## Table of volume per atom and density for crystals of three elements

For 14 crystals of three elements, the volume per atom and density were calculated with PET-OMat-S in UPET 0.3.1 and are given below.

| crystal | volume per atom (Å³) | density (g/cm³) |
|---|---|---|
| LaMnPb2 (I4/mmm) | 27.74 | 9.10 |
| Co2AgIr (P4/mmm) | 13.65 | 12.71 |
| InCuO2 (P4mm) | 13.39 | 6.52 |
| YHSe (P-6m2) | 16.76 | 5.58 |
| CdZnS2 (R3m) | 23.10 | 4.35 |
| ZrWGe2 (P-6m2) | 18.81 | 9.28 |
| Ag4TeS5 (I4/m) | 19.74 | 6.05 |
| Pd4BC (I422) | 12.02 | 10.33 |
| BaTiO3 (P4mm) | 13.53 | 5.72 |
| PTe3H (R-3) | 22.42 | 6.15 |
| CaMgH4 (I4_1md) | 12.89 | 1.47 |
| FeNiPt2 (R3m) | 13.77 | 15.22 |
| Ni4SiGe (P-6m2) | 11.40 | 8.15 |
| PbCO3 (Pnma) | 14.05 | 6.32 |

The density does not follow the volume per atom in any clear way. The density follows from the mean atomic mass (u) over the volume per atom (Å³), times 1.6605 for g/cm³. In the table, Ni4SiGe has the smallest volume per atom, 11.40 Å³, and LaMnPb2 the largest, 27.74 Å³.